## Table of effective electron mass and band gap for crystals of four elements

Values of effective electron mass and band gap for 7 crystals of four elements. They were calculated in GPAW with rSCAN. The calculations use structures relaxed beforehand with r2SCAN.

| crystal | structure | electron mass (mₑ) | band gap (eV) |
|---|---|---|---|
| LaYAl2O6 | I-42m | 0.626 | 4.2 |
| Al2Ga6AsP7 | P3m1 | 0.299 | 1.6 |
| AlB2PN2 | I-4m2 | 0.359 | 1.5 |
| Al2BAsP2 | I-4m2 | 0.341 | 1.0 |
| Al2Ga2SbAs3 | Pmm2 | 0.146 | 0.8 |
| AlGaIn2As4 | P-42m | 0.053 | 0.7 |
| AlGa3Sb2P2 | Cm | 0.121 | 0.4 |

There is a tendency here. Crystals with a larger effective electron mass usually have a larger band gap. Compare AlB2PN2 with Al2Ga6AsP7. AlB2PN2 has the larger effective electron mass (0.359 mₑ against 0.299 mₑ), but its band gap is smaller (1.5 eV against 1.6 eV). The mean effective electron mass is 0.155 mₑ over the 4 crystals that contain gallium. Over the others it is 0.442 mₑ. Makeability is not shown here. Some entries are crystals that exist only on paper.